Calculated distance to the site's neighbours and change in volume per atom for point defects in crystals that contain gallium

The following table covers 7 point defects in crystals that contain gallium. It shows their calculated distance to the site's neighbours and change in volume per atom, obtained with PBE in VASP 6.6.1.

```
crystal     crystal structure                      defect  mean distance to neighbours (Å)  change in volume (%)
Ga3InP4                 P-43m                    12.5% Si                            2.447                   1.0
GaSb              zinc blende                      25% Ge                            2.510                  -5.3
ZnGaTlO4                  R3m  Cl-doped, cell of 28 atoms                            2.324                   4.9
Al2GaSb2As               P3m1  Sn-doped, cell of 24 atoms                            2.648                   0.0
AlGa5PN5                 P3m1                       20% O                            2.071                   3.3
Al5GaAs6                 Pmm2                      20% Mg                            2.630                   2.6
AlGa3InSb5                R3m  Sn-doped, cell of 30 atoms                            2.744                  -0.1
```

Compare the columns for distance to the site's neighbours and change in volume per atom. Where the distance to the site's neighbours is larger, the change in volume per atom is mostly smaller. Sn-doped Al2GaSb2As and GaSb with 25% Ge go against this tendency. Sn-doped Al2GaSb2As has the larger distance to the site's neighbours of the two (2.648 Å and 2.510 Å), but its change in volume per atom of 0.0 % is larger than that of GaSb with 25% Ge, which is -5.3 %. Averaged over the 3 crystals that contain antimony, the distance to the site's neighbours is 2.634 Å. Averaged over all other crystals, it is 2.368 Å.